Data on distance to the site's neighbours, change in volume per atom and density of states near the Fermi level for cadmium-doped crystals that contain silver

Listed below are 10 cadmium-doped crystals that contain silver with their distance to the site's neighbours, change in volume per atom and density of states near the Fermi level, all calculated with PBE in VASP.

| crystal | crystal structure | defect | mean distance to neighbours (Å) | change in volume (%) | DOS within 0.4 eV of the Fermi level (states/eV per atom) |
|---|---|---|---|---|---|
| LaAgPbSb | P4/nmm | Cd-doped, cell of 32 atoms | 3.270 | 0.4 | 0.57 |
| LuAg | CsCl type | Cd-doped, cell of 32 atoms | 3.133 | 0.6 | 0.61 |
| InAgAu3 | P3m1 | Cd-doped, cell of 30 atoms | 3.091 | -0.2 | 0.37 |
| LiAg2Sn | Heusler | Cd-doped, cell of 32 atoms | 2.965 | 1.0 | 0.25 |
| Mg2ZnAg | Heusler | Cd-doped, cell of 32 atoms | 2.937 | 0.8 | 0.31 |
| MgAg | CsCl type | Cd-doped, cell of 32 atoms | 2.929 | 0.3 | 0.28 |
| Mg2Zn2AgAu | P-6m2 | Cd-doped, cell of 36 atoms | 2.752 | 1.3 | 0.26 |
| Al3CoAg2 | P3m1 | Cd-doped, cell of 24 atoms | 2.657 | 1.9 | 0.47 |
| Al6CoAg3 | P3m1 | Cd-doped, cell of 30 atoms | 2.592 | 1.2 | 0.24 |
| LiAg2AsO4 | I-42m | Cd-doped, cell of 32 atoms | 2.318 | 0.8 | 0.05 |

- Crystals with a larger distance to the site's neighbours mostly have a higher density of states near the Fermi level as well, though not without exceptions.
- Cd-doped LiAg2Sn and Cd-doped Al3CoAg2 run against this tendency: Cd-doped LiAg2Sn has the larger distance to the site's neighbours of the two (2.965 Å against 2.657 Å), yet its density of states near the Fermi level is lower (0.25 states/eV per atom against 0.47 states/eV per atom).
- Among all entries, Cd-doped LuAg shows the highest density of states near the Fermi level (0.61 states/eV per atom) and Cd-doped LiAg2AsO4 the lowest (0.05 states/eV per atom).